For this exercise we take 11 crystals of space group I-4 and tabulate their minimum optical phonon frequency, elastic constant C12 and Young's modulus, values that were calculated with PBEsol using the unnamed plane-wave code.

| crystal | min. optical phonon at Γ (cm⁻¹) | C12 (GPa) | Young's modulus (GPa) |
|---|---|---|---|
| Si4SnC5 | 224.6 | 93.96 | 379 |
| Ga2CdO4 | 102.7 | 81.57 | 72 |
| ZnCuAgSiS4 | 61.4 | 69.67 | 76 |
| HfZnCu2Se4 | 48.5 | 61.75 | 44 |
| Cd2SiSnP4 | 59.6 | 55.87 | 89 |
| Cd4HgS5 | 42.0 | 48.96 | 47 |
| MgCdPb2P4 | 51.6 | 45.80 | 61 |
| Cd4HgSe5 | 34.4 | 41.27 | 41 |
| MnGaInTe4 | 47.6 | 25.63 | 40 |
| GaAgSiSe4 | 49.1 | 19.11 | 46 |
| CaIn2Te4 | 47.4 | 16.67 | 16 |

- If we order the crystals by Young's modulus, the minimum optical phonon frequency mostly increases along the list, so a higher Young's modulus tends to come with a higher minimum optical phonon frequency.
- A case that runs against it is Cd2SiSnP4, whose Young's modulus of 89 GPa exceeds the 72 GPa of Ga2CdO4, while its minimum optical phonon frequency of 59.6 cm⁻¹ is lower than the value for Ga2CdO4, 102.7 cm⁻¹.
- The same kind of reversal occurs for Cd4HgS5 relative to HfZnCu2Se4. Here Cd4HgS5 is the crystal with the higher Young's modulus, 47 GPa as opposed to 44 GPa, while its minimum optical phonon frequency turns out to be lower than that of HfZnCu2Se4 (42.0 cm⁻¹ against 48.5 cm⁻¹).
- Of all the crystals in the table, Si4SnC5 has the highest minimum optical phonon frequency, 224.6 cm⁻¹, and Cd4HgSe5 the lowest, 34.4 cm⁻¹.

We should add that calculations like these do not establish that all of the crystals can be made. Some of them exist only on paper.